## Computed band gap and electron affinity of films that contain titanium

I computed band gap and electron affinity for 8 films that contain titanium with PBE+U, using SIESTA. The results are in the table. Structural relaxation was done separately, with PBEsol.

<table>
<tr><th>crystal</th><th>crystal structure</th><th>film</th><th>band gap (eV)</th><th>electron affinity (eV)</th></tr>
<tr><td>TiGeO4(010)</td><td>Cmmm</td><td>9.6 Å</td><td>1.1</td><td>6.157</td></tr>
<tr><td>Ti5S2O8(001)</td><td>–</td><td>12 Å, S at the surface</td><td>1.2</td><td>5.342</td></tr>
<tr><td>Ti5Se2O8(001)</td><td>–</td><td>12 Å, Se at the surface</td><td>0.7</td><td>5.264</td></tr>
<tr><td>TiO2(001)</td><td>–</td><td>12 Å, O at the surface</td><td>1.8</td><td>3.868</td></tr>
<tr><td>HfTiO4(110)</td><td>C2/m</td><td>7.2 Å</td><td>3.8</td><td>3.426</td></tr>
<tr><td>ZrTiO4(100)</td><td>C2/m</td><td>10.1 Å</td><td>2.2</td><td>3.350</td></tr>
<tr><td>Sr2HfTiO6(100)</td><td>I4/m</td><td>11.2 Å</td><td>3.3</td><td>2.697</td></tr>
<tr><td>Sr2ZrTiO6(100)</td><td>I4/m</td><td>8.4 Å</td><td>3.2</td><td>2.597</td></tr>
</table>

TiGeO4(010) has the largest electron affinity in the table, 6.157 eV. Sr2ZrTiO6(100) has the smallest, 2.597 eV. Where the electron affinity is larger, the band gap is mostly smaller. Compare HfTiO4(110) and Sr2ZrTiO6(100). The electron affinity of HfTiO4(110) is larger (3.426 eV against 2.597 eV), but its band gap, 3.8 eV, is larger than that of Sr2ZrTiO6(100), 3.2 eV.